In what follows, 9 films with (11-20) faces that contain gallium are compared by their band gap and mean nearest-neighbour distance, all calculated with PBE in GPAW.

```
crystal,crystal structure,film,band gap (eV),mean nearest-neighbour distance (Å)
LiYGa4(11-20),P-6m2,6.5 Å,0.00,2.7517
HfGaAu(11-20),P-6m2,4.5 Å,0.00,2.8416
LiYGa(11-20),–,"8 Å, Li at the surface",0.00,2.7274
YGa2(11-20),P6/mmm,10.6 Å,0.00,2.7303
Ga3CoCu(11-20),P3m1,6.2 Å,0.00,2.4388
Ga2InBiAs2(11-20),P3m1,6.4 Å,0.32,2.5971
Ga3Sb2As(11-20),P3m1,8.6 Å,0.70,2.5799
Ga2SbAs(11-20),R3m,4.2 Å,1.21,2.5015
GaAlAs2(11-20),P3m1,4.0 Å,1.91,2.4295
```

Where the mean nearest-neighbour distance is larger, the band gap is usually smaller. An exception appears with Ga2InBiAs2(11-20) and Ga3CoCu(11-20). Although Ga2InBiAs2(11-20) has the larger mean nearest-neighbour distance (2.5971 Å against 2.4388 Å), its band gap of 0.32 eV is larger than the 0.00 eV of Ga3CoCu(11-20). For Ga3CoCu(11-20) and GaAlAs2(11-20), the mean nearest-neighbour distance is close (2.4388 Å and 2.4295 Å), whereas the band gap is not (0.00 eV and 1.91 eV).